**Crystals of space group I4mm that contain germanium: lattice parameter a and formation energy**

For 6 crystals of space group I4mm that contain germanium, lattice parameter a and formation energy were calculated with optB88-vdW, using VASP. The results are tabulated below. The mass column is derived from the formula alone.

```
crystal     mean atomic mass (u)   a (Å)  formation energy (eV/atom)
HfW2Si3Ge3                 94.26  3.3241                      -0.075
NbW2Si3Ge3                 84.75  3.3224                      -0.081
TaW2Si3Ge3                 94.53  3.3218                      -0.050
WSiGe                      94.85  3.3029                       0.009
CoW2Si3Ge3                 80.97  3.3017                       0.062
VW2Si3Ge3                  80.09  3.2806                      -0.044
```

The table shows formation energy falling as lattice parameter a rises. Crystals with a larger lattice parameter a mostly have a lower formation energy. The tendency does not hold for HfW2Si3Ge3 and NbW2Si3Ge3. Despite a larger lattice parameter a (3.3241 Å against 3.3224 Å), HfW2Si3Ge3 has a higher formation energy, -0.075 eV/atom against -0.081 eV/atom. At the top of the formation energy range is CoW2Si3Ge3 with 0.062 eV/atom. At the bottom is NbW2Si3Ge3 with -0.081 eV/atom. In the series VW2Si3Ge3 -0.044 eV/atom, NbW2Si3Ge3 -0.081 eV/atom, TaW2Si3Ge3 -0.050 eV/atom, formation energy goes up at some steps and down at others.